## Crystals that contain tin: effective electron mass and band gap

The values in the table come from mBJ calculations in VASP and give the effective electron mass and band gap of 8 crystals that contain tin. The crystal structures come from an earlier relaxation with r2SCAN. We take the mean atomic mass directly from the formula rather than from the calculations.

| crystal | mean atomic mass (u) | electron mass (mₑ) | band gap (eV) |
|---|---|---|---|
| ZrSn2Pb3O9 (Pmm2) | 72.95 | 0.4 | 2.83 |
| NiSnO3 (R3c) | 45.08 | 0.4 | 2.24 |
| Ba2ZrSnO6 (P4/mmm) | 58.06 | 0.4 | 3.62 |
| Sr3HfSn2O9 (P4/mmm) | 54.85 | 0.4 | 3.62 |
| Ba3Ti2SnO9 (Cmmm) | 51.36 | 2.3 | 3.11 |
| Si2GeSnO8 (Imm2) | 31.29 | 0.4 | 4.46 |
| Zn2SiSnO6 (R3) | 37.35 | 0.4 | 4.32 |
| SnC3O8 (C2) | 23.56 | 0.9 | 4.84 |

SnC3O8 has the largest band gap in the table, 4.84 eV, and NiSnO3 has the smallest, 2.24 eV. In most cases, a crystal with a larger band gap has a lower mean atomic mass. Ba2ZrSnO6 and NiSnO3 go against this tendency: Ba2ZrSnO6 has the larger band gap (3.62 eV against 2.24 eV), yet its mean atomic mass is higher (58.06 u against 45.08 u).